Calculated with r2SCAN in the unnamed plane-wave code, the maximum atomic spin moment and maximum gap near the Fermi level of 15 point defects in crystals that contain hafnium are summarized in the following table. For the geometries, we relied on an earlier relaxation with PBEsol.

```
crystal    crystal structure                                      defect  max. spin moment of an atom (μB)  max. gap near the Fermi level (eV)
Mg2HfSiO6                 R3         Mg-on-Si antisite, cell of 40 atoms                              0.17                                 5.5
HfSiO4                I4_1/a            H interstitial, cell of 25 atoms                              0.16                                 5.2
Hf2SiGeO8              I-4m2  Hf vacancy (site 2 of 2), cell of 47 atoms                              0.36                                 5.0
ZrHfO4                 I-4m2                  Sc-doped, cell of 30 atoms                              0.11                                 4.6
HfO2                  Pca2_1                  Cu-doped, cell of 24 atoms                              0.40                                 4.0
HfSnO4               P-42_1m                Hf vacancy, cell of 47 atoms                              0.60                                 3.0
Ba2ZrHfO6             P4/mmm            F interstitial, cell of 31 atoms                              0.62                                 3.0
HfTiO4                  P2_1                                      25% Nb                              0.31                                 3.0
MgHfTiO5                Amm2                  In-doped, cell of 48 atoms                              0.47                                 3.0
HfCdO3                   R3c                Hf vacancy, cell of 69 atoms                              0.49                                 2.8
ZrHfTi2O8                 Pm                  La-doped, cell of 48 atoms                              0.54                                 2.6
Hf2TiVO8                  Pm   O vacancy (site 6 of 8), cell of 23 atoms                              0.74                                 2.3
HfTi3O8                 C222                   V-doped, cell of 36 atoms                              0.78                                 1.8
HfTiV2O8                  Cm   V vacancy (5-fold site), cell of 35 atoms                              0.58                                 1.3
Zr3HfS8                   P1  Zr vacancy (site 1 of 3), cell of 23 atoms                              0.44                                 0.7
```

Among the crystals listed, the largest maximum atomic spin moment is found for V-doped HfTi3O8, at 0.78 μB, while Sc-doped ZrHfO4 has the smallest, at 0.11 μB. Crystals with a larger maximum gap near the Fermi level tend to have a smaller maximum atomic spin moment. For the F interstitial in Ba2ZrHfO6 and the Zr vacancy in Zr3HfS8, the trend does not hold: the maximum gap near the Fermi level is 3.0 eV for the F interstitial in Ba2ZrHfO6 and 0.7 eV for the Zr vacancy in Zr3HfS8, whereas the maximum atomic spin moment is 0.62 μB and 0.44 μB, respectively, so the maximum atomic spin moment of the F interstitial in Ba2ZrHfO6 is larger. Averaged over the 3 crystals that contain silicon, the maximum atomic spin moment is 0.23 μB. The remaining ones average 0.51 μB.